Computed elastic constant C13, elastic constant C33 and density for crystals that contain lanthanum

I calculated the elastic constant C13, elastic constant C33 and density of 14 crystals that contain lanthanum with MACE-MPA-0+D3(BJ) in MACE 0.3.16 and list the results in the table below.

| crystal | C13 (GPa) | C33 (GPa) | density (g/cm³) |
|---|---|---|---|
| KLaHf2O6 (P4/mmm) | 107.83 | 356.3 | 7.6 |
| BaLaGaO4 (I4mm) | 98.25 | 211.5 | 6.8 |
| La2GeBr2 (R-3m) | 6.88 | 25.2 | 5.0 |
| NaLaTe2 (R-3m) | 16.84 | 38.2 | 5.2 |
| LaIO (P4/nmm) | 21.15 | 30.7 | 6.2 |
| La2Hf3Ag2O10 (I4/mmm) | 77.04 | 150.4 | 8.1 |
| LaYAl2O6 (P4/mmm) | 122.97 | 353.6 | 6.0 |
| CsLaAu4O8 (I-4) | 80.45 | 228.0 | 9.3 |
| La2ZnSiO6 (P4/mmm) | 117.98 | 318.4 | 6.9 |
| NaLaHf2O6 (P4/mmm) | 111.50 | 343.5 | 7.5 |
| La2GeI2 (R-3m) | 12.36 | 45.8 | 5.6 |
| La5YO9 (P3m1) | 81.97 | 127.0 | 6.5 |
| LaInTe3 (P3m1) | 30.28 | 43.1 | 5.7 |
| LaIn2SbO6 (P-3m1) | 92.69 | 169.2 | 6.4 |

In terms of density, CsLaAu4O8 (9.3 g/cm³) and La2GeBr2 (5.0 g/cm³) mark the two ends of the set. Crystals with a higher density tend to have a higher elastic constant C33 as well. Compare La2Hf3Ag2O10 and LaYAl2O6. The density of La2Hf3Ag2O10 is higher (8.1 g/cm³ against 6.0 g/cm³), but its elastic constant C33 is lower (150.4 GPa against 353.6 GPa), contrary to the tendency. The tendency fails as well for LaIO against La2GeI2: the density is higher for LaIO (6.2 g/cm³ vs. 5.6 g/cm³), but the elastic constant C33 of LaIO is lower (30.7 GPa vs. 45.8 GPa). Averaged over the 10 crystals that contain oxygen, the density is 7.1 g/cm³. The remaining crystals average 5.4 g/cm³.